Calculations with PBEsol in VASP 6.6.1 provide the formation energy, transverse speed of sound, volume per atom and Young's modulus of 14 crystals of space group Pm-3m, which are given in the table below.

\begin{tabular}{lrrrr}
\hline
crystal & formation energy (eV/atom) & transverse speed of sound (km/s) & volume per atom (Å³) & Young's modulus (GPa) \\
\hline
CaMg3O4 & -2.748 & 5.5 & 10.643 & 255.29 \\
Sc3AlO & -1.547 & 4.4 & 16.370 & 175.62 \\
Ca3PCl3 & -2.060 & 3.5 & 25.436 & 70.84 \\
Ca3SbCl3 & -1.897 & 2.8 & 29.173 & 55.67 \\
SrCd3O4 & -1.489 & 2.8 & 13.968 & 146.95 \\
Al4As3P & -0.253 & 2.7 & 17.580 & 86.09 \\
La3ScAs4 & -1.400 & 2.7 & 26.686 & 107.16 \\
Ca4Te3S & -1.713 & 2.6 & 29.248 & 68.77 \\
La3AlC & -0.170 & 2.5 & 27.035 & 87.19 \\
La4Sb3P & -1.268 & 2.3 & 31.923 & 85.68 \\
SnPb3F8 & -2.321 & 1.8 & 16.839 & 64.21 \\
Cs3NaCl4 & -1.876 & 1.5 & 37.995 & 18.87 \\
K3LiI4 & -1.493 & 1.4 & 39.695 & 17.49 \\
KAg3Br4 & -0.670 & 1.4 & 25.130 & 29.54 \\
\hline
\end{tabular}

A tendency can be seen in the table: a higher transverse speed of sound mostly comes with a higher Young's modulus. An exception is Ca3SbCl3. Its transverse speed of sound of 2.8 km/s exceeds the 2.5 km/s of La3AlC, but its Young's modulus, 55.67 GPa, is lower than that of La3AlC, 87.19 GPa. For the 3 crystals that contain oxygen, the transverse speed of sound averages 4.2 km/s, against 2.3 km/s for the other crystals.